**Formation energy, density and volume per atom of crystals of four elements**

We use SIESTA 5.4.2 with PBEsol to calculate the formation energy, density and volume per atom of 16 crystals of four elements. The table shows the results. The column for mean atomic mass needs no calculation, since the formula alone determines it.

```
crystal              mean atomic mass (u)  formation energy (eV/atom)  density (g/cm³)  volume per atom (Å³)
KYNiO3 (Imm2)                       39.12                      -2.159              5.1                 12.68
NaLaZr2O6 (Imm2)                    44.03                      -3.423              5.5                 13.41
TaNb2VO8 (P2/m)                     45.47                      -2.711              6.7                 11.31
NaLaHf2O6 (P4/mmm)                  61.49                      -3.480              7.6                 13.47
Ba2ZnWO6 (Fm-3m)                    61.99                      -2.695              7.7                 13.31
KLaHf2O6 (I-42m)                    63.10                      -3.417              7.8                 13.46
Al2Ga2BiAs3 (Fmm2)                  78.39                      -0.240              5.2                 25.17
Sr4ScNbSe8 (C2/m)                   80.01                      -1.629              4.7                 28.21
TiMo2SnSe8 (C2/m)                   82.52                      -0.586              6.1                 22.58
Zr3CoPd2Ge3 (Amm2)                  84.81                      -0.853              8.6                 16.31
CsLaAsCl (R3m)                      95.55                      -1.627              4.6                 34.68
Bi4PClO4 (C2/m)                     96.63                      -0.966              8.7                 18.53
Zr4Co4BiSb3 (P-43m)                 97.91                      -0.672              8.8                 18.51
Ge2SnTe2Se (P-3m1)                  99.69                      -0.215              6.2                 26.63
Cs2CuAsI6 (Fm-3m)                  116.57                      -1.025              5.2                 37.16
CdHgSn2Te4 (Cm)                    132.60                      -0.206              7.1                 30.99
```

The volume per atom and the mean atomic mass mostly rise together: a larger volume per atom usually comes with a higher mean atomic mass. Compared with Zr4Co4BiSb3, Sr4ScNbSe8 goes against the trend. It has a larger volume per atom, 28.21 Å³ instead of 18.51 Å³, and still its mean atomic mass of 80.01 u is lower than the 97.91 u of Zr4Co4BiSb3. Cs2CuAsI6 has the largest volume per atom in the table (37.16 Å³), and TaNb2VO8 has the smallest volume per atom (11.31 Å³). Calculations of this kind do not show whether all of these crystals can be made, and some of them exist only on paper.